We report the effective electron mass and band gap of 7 crystals that contain yttrium. The values were obtained from AM05 calculations in Quantum ESPRESSO. The calculations used structures that had previously been relaxed with PBE. The mean atomic mass follows from the formula alone and does not come from the calculations.

```
crystal            electron mass (mₑ)  band gap (eV)  mean atomic mass (u)
Y2ScInN4 (I-4m2)                0.303           0.77                    49
Y2GaInN4 (I-4m2)                0.202           1.34                    52
Y2AlInN4 (I-4m2)                0.403           1.53                    47
KYTaBiO6 (P4mm)                 0.457           1.73                    61
La2YAlO6 (P4/mmm)               0.607           1.79                    49
YTaO4 (P2_1)                    1.556           3.14                    56
LuYO3 (P3m1)                    0.465           4.21                    62
```

LuYO3 shows the largest band gap, 4.21 eV. At the other end, Y2ScInN4 has the smallest band gap, 0.77 eV. A larger effective electron mass generally goes with a larger band gap, although not in every case. The tendency does not hold for Y2ScInN4 and Y2GaInN4. Although Y2ScInN4 has a larger effective electron mass, 0.303 mₑ compared with 0.202 mₑ, its band gap of 0.77 eV is smaller than the 1.34 eV of Y2GaInN4. Separating the 3 crystals that contain indium from the rest gives mean band gap values of 1.21 eV and 2.72 eV, respectively.

With AM05, calculated band gaps usually fall below measured values.